Computed band gaps across crystals that contain fluorine

For 16 crystals that contain fluorine, the band gaps were calculated with PBEsol using GPAW 26.7.0, and the results are given below. These calculations start from structures relaxed with another method, PBE. Values of mean atomic mass follow from each formula and are not outputs of the calculations.

| crystal | band gap (eV) | mean atomic mass (u) |
|---|---|---|
| LiHF2 (P4/mmm) | 0.00 | 11.49 |
| ZrMoO4F2 (Pmmm) | 0.00 | 36.15 |
| LiAg5F6 (P-3m1) | 0.00 | 55.02 |
| CsAgF3 (I4/mcm) | 0.00 | 59.55 |
| TlHF2 (P4/mmm) | 0.00 | 60.85 |
| FeF2 (rutile) | 0.20 | 31.28 |
| InHF2 (P4/mmm) | 0.75 | 38.46 |
| Cd2SnF6 (Cmmm) | 2.00 | 50.84 |
| KMnF3 (cubic perovskite) | 2.20 | 30.21 |
| PbIF (P4/nmm) | 2.23 | 117.70 |
| CsBiF6 (R-3) | 2.99 | 56.98 |
| SnF2 (P4_12_12) | 3.15 | 52.24 |
| Be2TlBO3F2 (R32) | 4.41 | 35.47 |
| K2NaScF6 (P4/mmm) | 5.03 | 26.01 |
| Cs2RbF3 (I4/mmm) | 5.06 | 68.05 |
| MgF2 (rutile) | 6.71 | 20.77 |

Across the table, knowing the band gap of a crystal says little about its mean atomic mass. The mean atomic mass of KMnF3 is 30.21 u and that of PbIF is 117.70 u, although their band gap is nearly the same: 2.20 eV against 2.23 eV.